**Films that contain phosphorus: calculated electron affinity, minimum direct gap and ionisation energy**

The table below lists the electron affinity, minimum direct gap and ionisation energy of 9 films that contain phosphorus, which I calculated with HSE06@PBE in GPAW 26.7.0. I used structures that had been relaxed beforehand with PBE.

```
crystal               crystal structure    film  electron affinity (eV)  minimum direct gap (eV)  ionisation energy (eV)
Ga6AsP5(100)                         C2   5.9 Å                     4.7                      1.0                    5.69
Al2InAs2P(100)                     Imm2   6.1 Å                     4.6                      1.3                    5.70
Al2GaP3(010)                         Cc  17.5 Å                     4.2                      2.4                    6.05
AlGa2In3As3P3(10-10)               P31m   6.2 Å                     4.2                      1.9                    5.71
GaP(110)                    zinc blende  11.7 Å                     3.9                      2.5                    5.76
Ga6As5P(010)                         Cm  18.2 Å                     3.8                      1.5                    5.28
Al4GaAs2P3(100)                    Imm2   4.0 Å                     3.4                      2.8                    6.25
Al5As4P(100)                       Imm2   4.0 Å                     3.4                      2.8                    6.17
Al4SbAsP2(010)                       Cm   4.1 Å                     3.4                      2.8                    6.08
```

There was a general tendency for a larger minimum direct gap to go with a smaller electron affinity. Al2GaP3(010) and Ga6As5P(010) did not fit this. The minimum direct gap of Al2GaP3(010) was larger (2.4 eV against 1.5 eV), but its electron affinity was larger, 4.2 eV against 3.8 eV.